The following table gathers 6 crystals that contain platinum, together with their band gap and density as calculated at the r2SCAN+D3(BJ)-ATM+SOC level in the unnamed code.

```
crystal	band gap (eV)	density (g/cm³)
Pt2Si (I4/mmm)	0.000	15.14
PtSnS4 (P2/m)	1.339	5.79
PtS2 (CdI2 type)	0.953	7.54
PtSO (P4/nmm)	0.000	10.64
Pt3SnS8 (P-3m1)	1.199	6.59
PtSn3S8 (P-3m1)	1.698	5.06
```

There is a general tendency in the table for the band gap to decrease as the density increases. If we split the table into the 3 crystals that contain tin and the remaining ones, the mean band gap is 1.412 eV for the first group and 0.318 eV for the second.